## Crystals that contain ruthenium, with computed minimum optical phonon frequency and volume per atom

For 8 crystals that contain ruthenium, the minimum optical phonon frequency and volume per atom were calculated with PET-OMat-S, using UPET 0.3.1, and the results are collected in the following table.

```
crystal        structure  min. optical phonon at Γ (cm⁻¹)  volume per atom (Å³)
Cu3Ru               R-3m                            80.19                  12.5
Co2NiRu               Cm                           125.41                  11.6
NiIrRu              I4mm                           152.78                  13.1
IrRuSi2           P4/mmm                            93.85                  13.1
Fe2PdRu             Pmmm                           104.49                  13.1
Ru4SiC3               R3                           109.64                  11.9
CoNiRu2Si8            Cm                           101.18                  13.9
Al2Ru       antifluorite                           252.71                  16.8
```

The largest volume per atom in the table is found for Al2Ru, at 16.8 Å³, and the smallest volume per atom for Co2NiRu, at 11.6 Å³. For the crystals listed here, the volume per atom cannot be predicted from the minimum optical phonon frequency in any clear way.